Maximum atomic spin moment and gap between filled and empty levels for a set of point defects in crystals that contain aluminium

The table lists the maximum atomic spin moment and gap between filled and empty levels of 7 point defects in crystals that contain aluminium, calculated with HSE06@PBE in GPAW 26.7.0. The geometry of each crystal was taken from a previous relaxation with PBE+D3(BJ).

| crystal | crystal structure | defect | max. spin moment of an atom (μB) | gap between filled and empty levels (eV) |
|---|---|---|---|---|
| Al2SeS | P-6m2 | P-doped, cell of 72 atoms | 0.13 | 0.498 |
| AlInO3 | R3m | 8.33% N | 0.20 | 0.712 |
| AlPS4 | P222 | Al vacancy (site 1 of 2), cell of 23 atoms | 0.21 | 1.149 |
| AlB3P2N2 | Cm | B vacancy (site 1 of 3), cell of 31 atoms | 0.22 | 0.941 |
| AlClO | Pmmn | P-doped, cell of 24 atoms | 0.25 | 1.183 |
| AlHO2 | Cmc2_1 | H vacancy, +0.8% biaxial strain in the (010) plane, cell of 31 atoms | 0.37 | 1.738 |
| Al2PBrCl2 | P2/m | Zr-doped, cell of 24 atoms | 0.50 | 1.086 |

The gap between filled and empty levels mostly follows the maximum atomic spin moment: crystals with a larger maximum atomic spin moment generally show a larger gap between filled and empty levels. An exception can be seen in Zr-doped Al2PBrCl2 and P-doped AlClO. With a maximum atomic spin moment of 0.50 μB against 0.25 μB, Zr-doped Al2PBrCl2 has the larger maximum atomic spin moment, and still its gap between filled and empty levels is smaller: 1.086 eV against 1.183 eV for P-doped AlClO. Of the crystals in the table, Zr-doped Al2PBrCl2 has the largest maximum atomic spin moment (0.50 μB) and P-doped Al2SeS has the smallest maximum atomic spin moment (0.13 μB).